The following table gives maximum atomic spin moment and maximum gap near the Fermi level for each of 17 antimony-doped crystals, as calculated at the r2SCAN level in VASP. Before these calculations, all structures were relaxed with PBEsol.

```
crystal	crystal structure	defect	max. spin moment of an atom (μB)	max. gap near the Fermi level (eV)
SiO2	P1	Sb-doped, cell of 48 atoms	0.248	3.42
Y2Si2O7	C2/m	Sb-doped, cell of 33 atoms	0.230	2.50
TiSnO4	F-43m	Sb-doped, cell of 24 atoms	0.200	2.48
Mg6TeSe3S2	P3m1	Sb-doped, cell of 36 atoms	0.209	2.38
GeC3O8	C2	Sb-doped, cell of 24 atoms	0.237	2.33
RbLiS	P4/nmm	Sb-doped, cell of 24 atoms	0.295	2.31
HfTiO4	Pmn2_1	Sb-doped, cell of 24 atoms	0.245	2.08
Si7Ge5N16	P1	Sb-doped, cell of 28 atoms	0.224	2.03
Na2GeO3	Cmc2_1	Sb-doped, cell of 36 atoms	0.193	2.00
Si3Ge2SnN8	Pm	Sb-doped, cell of 28 atoms	0.169	1.78
TiSiO4	F-43m	Sb-doped, cell of 24 atoms	0.218	1.77
Si3GeO8	R-3	Sb-doped, cell of 24 atoms	0.329	1.69
Li2CoCl4	Cmmm	Sb-doped, cell of 28 atoms	2.409	0.99
MgZnCd2S4	P3m1	Sb-doped, cell of 32 atoms	0.288	0.82
NaS	P6_3/mmc	Sb-doped, +1% biaxial strain in the (0001) plane, cell of 32 atoms	0.264	0.75
Ni2SiO4	spinel	Sb-doped, cell of 28 atoms	1.639	0.38
Sn3Se5S	–	Sb-doped, sheet, cell of 27 atoms	0.180	0.34
```

At the upper end of the maximum atomic spin moment column stands Sb-doped Li2CoCl4 with 2.409 μB. At the lower end stands Sb-doped Si3Ge2SnN8 with 0.169 μB. The maximum gap near the Fermi level does not follow the maximum atomic spin moment in any evident way for this set of crystals. A similar maximum atomic spin moment does not imply a similar maximum gap near the Fermi level here. For Sb-doped SiO2 the maximum atomic spin moment is 0.248 μB and the maximum gap near the Fermi level 3.42 eV, for Sb-doped HfTiO4 the maximum atomic spin moment is 0.245 μB and the maximum gap near the Fermi level 2.08 eV.